The table lists the density of states near the Fermi level and distance to the site's neighbours of 14 point defects in crystals that contain vanadium, calculated with r2SCAN in the unnamed plane-wave code.

| crystal | crystal structure | defect | DOS within 0.4 eV of the Fermi level (states/eV per atom) | mean distance to neighbours (Å) |
|---|---|---|---|---|
| Ta2VN3 | P3 | 25% Ti | 0.17 | 2.14 |
| V2W2MoC3N2 | Cm | 11.1% S | 0.19 | 2.27 |
| TiV3O8 | Cmmm | Cl-doped, cell of 24 atoms | 0.26 | 2.40 |
| Sr2VReO6 | Fm-3m | 16.7% N | 0.36 | 1.85 |
| Ta2VB6 | R-3m | Nb-doped, cell of 36 atoms | 0.36 | 2.43 |
| VWN2 | Imm2 | Ni-doped, cell of 32 atoms | 0.39 | 2.23 |
| V2AuPdS4 | P-3m1 | Ta-doped, cell of 32 atoms | 0.40 | 2.41 |
| V5S4 | I4/m | Ni-doped, cell of 27 atoms | 0.57 | 2.47 |
| V3Ir | Pm-3n | Ru-doped, cell of 32 atoms | 0.70 | 2.65 |
| VIr3 | I4/mmm | Au-doped, cell of 32 atoms | 0.72 | 2.76 |
| V3Co | Pm-3n | Pt-doped, cell of 32 atoms | 1.00 | 2.64 |
| V3Ge | Pm-3n | W-doped, cell of 32 atoms | 1.15 | 2.77 |
| V3Si | Pm-3n | Ga-doped, cell of 32 atoms | 1.19 | 2.67 |
| V7Co | Im-3m | Ti-doped, cell of 32 atoms | 1.28 | 2.59 |

Ti-doped V7Co has the highest density of states near the Fermi level in the table, at 1.28 states/eV per atom, and Ta2VN3 with 25% Ti the lowest, at 0.17 states/eV per atom. The density of states near the Fermi level and the distance to the site's neighbours mostly increase together across the table. One exception is Ti-doped V7Co compared with Au-doped VIr3. Its density of states near the Fermi level is higher (1.28 states/eV per atom against 0.72 states/eV per atom), while its distance to the site's neighbours is smaller (2.59 Å against 2.76 Å). We see a further exception in Sr2VReO6 with 16.7% N versus V2W2MoC3N2 with 11.1% S. The density of states near the Fermi level of Sr2VReO6 with 16.7% N is higher (0.36 states/eV per atom against 0.19 states/eV per atom for V2W2MoC3N2 with 11.1% S), and still the distance to the site's neighbours of Sr2VReO6 with 16.7% N is smaller, at 1.85 Å against 2.27 Å.